For each of 11 films with (10-10) faces, the table shows the work function, mean nearest-neighbour distance and surface energy. These are calculated values (r2SCAN, VASP).

```json
[
  {"crystal": "MgAl2AgAu2(10-10)", "crystal structure": "P-3m1", "film": "3.9 Å", "work function (eV)": 4.11, "mean nearest-neighbour distance (Å)": 2.592, "surface energy (J/m²)": 1.2},
  {"crystal": "Sr(10-10)", "crystal structure": "hcp", "film": "10.8 Å", "work function (eV)": 2.57, "mean nearest-neighbour distance (Å)": 4.222, "surface energy (J/m²)": 0.4},
  {"crystal": "TaCo2(10-10)", "crystal structure": "P6_3/mmc", "film": "8.1 Å", "work function (eV)": 4.33, "mean nearest-neighbour distance (Å)": 2.414, "surface energy (J/m²)": 3.0},
  {"crystal": "Nb6C5N(10-10)", "crystal structure": "P-31m", "film": "13.8 Å", "work function (eV)": 4.17, "mean nearest-neighbour distance (Å)": 2.173, "surface energy (J/m²)": 3.4},
  {"crystal": "Na3P(10-10)", "crystal structure": "P6_3/mmc", "film": "8.5 Å", "work function (eV)": 3.02, "mean nearest-neighbour distance (Å)": 2.694, "surface energy (J/m²)": 0.9},
  {"crystal": "Cu2Ag(10-10)", "crystal structure": "P-3m1", "film": "7.0 Å", "work function (eV)": 4.46, "mean nearest-neighbour distance (Å)": 2.515, "surface energy (J/m²)": 1.3},
  {"crystal": "VMoN2(10-10)", "crystal structure": "P-3m1", "film": "4.8 Å", "work function (eV)": 4.55, "mean nearest-neighbour distance (Å)": 2.021, "surface energy (J/m²)": 2.2},
  {"crystal": "IrRu(10-10)", "crystal structure": "P-3m1", "film": "9.4 Å", "work function (eV)": 5.14, "mean nearest-neighbour distance (Å)": 2.618, "surface energy (J/m²)": 3.0},
  {"crystal": "Pd2As(10-10)", "crystal structure": "P-62m", "film": "11.6 Å", "work function (eV)": 4.82, "mean nearest-neighbour distance (Å)": 2.479, "surface energy (J/m²)": 0.9},
  {"crystal": "CaCdPb(10-10)", "crystal structure": "P-62m", "film": "6.7 Å", "work function (eV)": 3.30, "mean nearest-neighbour distance (Å)": 3.067, "surface energy (J/m²)": 0.8},
  {"crystal": "SrAg4Sb2(10-10)", "crystal structure": "R-3m", "film": "6.8 Å", "work function (eV)": 4.26, "mean nearest-neighbour distance (Å)": 2.839, "surface energy (J/m²)": 0.9}
]
```

By mean nearest-neighbour distance, Sr(10-10) comes out on top with 4.222 Å and VMoN2(10-10) at the bottom with 2.021 Å. The surface energy mostly goes down as the mean nearest-neighbour distance goes up. IrRu(10-10) and Pd2As(10-10) go against this. IrRu(10-10) has the larger mean nearest-neighbour distance (2.618 Å against 2.479 Å), yet its surface energy is higher (3.0 J/m² against 0.9 J/m²). Compare MgAl2AgAu2(10-10) and IrRu(10-10). Their mean nearest-neighbour distance is nearly equal, 2.592 Å and 2.618 Å, while their surface energy clearly differs, 1.2 J/m² and 3.0 J/m².